Point defects in crystals that contain oxygen: calculated maximum gap near the Fermi level and maximum atomic spin moment

The table below contains 11 point defects in crystals that contain oxygen, together with their maximum gap near the Fermi level and maximum atomic spin moment as calculated in CP2K with PBEsol. All calculations use crystal structures that had previously been relaxed with HSE06.

```
crystal     crystal structure                      defect  max. gap near the Fermi level (eV)  max. spin moment of an atom (μB)
ZrSiO4               I4_1/amd  Bi-doped, cell of 48 atoms                               2.264                             0.421
MgSiO3                   C2/c  Bi-doped, cell of 40 atoms                               2.797                             0.351
HfO2                   P2_1/c  Br-doped, cell of 24 atoms                               3.004                             0.459
LaVO4                  P2_1/c  Hf-doped, cell of 24 atoms                               2.761                             0.665
Al2O3                    R-3c  Ag-doped, cell of 70 atoms                               3.846                             0.698
Y2O3                     C2/m  Nb-doped, cell of 30 atoms                               3.480                             0.000
BaNi2As2O8                R-3  Ir-doped, cell of 52 atoms                               0.476                             1.603
SrCa4O5                  C2/m   P-doped, cell of 30 atoms                               1.969                             0.739
V2O5                     C2/c                        5% N                               0.576                             0.890
Nb2O5                    C2/c  Zr-doped, cell of 28 atoms                               2.453                             0.640
SrTiO3                 I4/mcm  Ir-doped, cell of 40 atoms                               0.499                             2.433
```

The table shows a tendency for the maximum gap near the Fermi level to be smaller in crystals whose maximum atomic spin moment is larger. One exception concerns Ag-doped Al2O3 and Bi-doped ZrSiO4. The maximum atomic spin moment is larger for Ag-doped Al2O3 (0.698 μB) than for Bi-doped ZrSiO4 (0.421 μB), while the maximum gap near the Fermi level of Ag-doped Al2O3, at 3.846 eV, is larger than that of Bi-doped ZrSiO4, at 2.264 eV. The largest maximum gap near the Fermi level in the table belongs to Ag-doped Al2O3, at 3.846 eV, and the smallest to Ir-doped BaNi2As2O8, at 0.476 eV.